The table lists the mean nearest-neighbour distance and surface energy of 15 films that contain niobium, calculated with r2SCAN in VASP 6.6.1.

| crystal | crystal structure | film | mean nearest-neighbour distance (Å) | surface energy (J/m²) |
|---|---|---|---|---|
| TiNbC2(11-20) | R-3m | 9.3 Å | 2.118 | 3.6 |
| HfNbC2(11-20) | P-6m2 | 9.6 Å | 2.177 | 3.5 |
| Ta3NbC4(010) | C2/m | 7.9 Å | 2.140 | 3.4 |
| TaNbC2(11-20) | R-3m | 7.9 Å | 2.143 | 3.4 |
| Ta2NbC3(10-10) | P-3m1 | 10.9 Å | 2.119 | 3.4 |
| Ta5NbN6(10-10) | P-62m | 13.5 Å | 2.044 | 3.3 |
| NbW3(010) | Cmmm | 9.0 Å | 2.714 | 3.2 |
| NbSi3C4(11-20) | R3m | 4.7 Å | 1.847 | 2.4 |
| TiNbRu2(110) | Heusler | 8.7 Å | 2.609 | 2.3 |
| NbSi2(0001) | P6_222 | 4.4 Å | 2.570 | 2.2 |
| TaNb2Al9(001) | Immm | 17.2 Å | 2.696 | 2.1 |
| Nb2Cr2CN(110) | P4mm | 4.3 Å | 2.055 | 2.1 |
| Zr2NbCN2(010) | Imm2 | 9.1 Å | 2.175 | 1.5 |
| ZrNb2CN2(010) | Immm | 9.0 Å | 2.186 | 1.5 |
| NbCrO4(100) | I-4m2 | 5.8 Å | 1.893 | 1.3 |

The values of surface energy span from 3.6 J/m² for TiNbC2(11-20) down to 1.3 J/m² for NbCrO4(100). Within this table, the mean nearest-neighbour distance cannot be read from the surface energy. Crystals that contain tantalum, 5 in number, have a mean surface energy of 3.1 J/m², while the rest average 2.4 J/m².